# Computed band gaps of selected crystals of space group R-3m that contain fluorine

This table collects calculated band gaps for 8 crystals of space group R-3m that contain fluorine. The calculations were carried out in FLEUR with PW91. The geometries come from an earlier relaxation with PBE. Unlike the other columns, the mean atomic mass comes straight from the formula rather than from the calculations.

```
crystal  band gap (eV)  mean atomic mass (u)
LiGaF4            4.35                  25.4
LiSbF4            3.57                  34.1
LiTlF4            2.48                  47.9
Sr2NF             1.46                  52.1
CsKF2             5.67                  52.5
CsCuF2            0.46                  58.6
CsAgF2            1.98                  69.7
CsAuF2            0.38                  92.0
```

Looking at the band gap, the two ends of the range are CsKF2 at 5.67 eV and CsAuF2 at 0.38 eV. There is a general tendency for the mean atomic mass to be lower where the band gap is larger. One exception concerns CsKF2 and LiSbF4. The band gap is larger for CsKF2 (5.67 eV) than for LiSbF4 (3.57 eV), while the mean atomic mass of CsKF2, at 52.5 u, is higher than that of LiSbF4, at 34.1 u. Going down the group in the series CsCuF2 0.46 eV, CsAgF2 1.98 eV, CsAuF2 0.38 eV, the band gap goes up at some steps and down at others.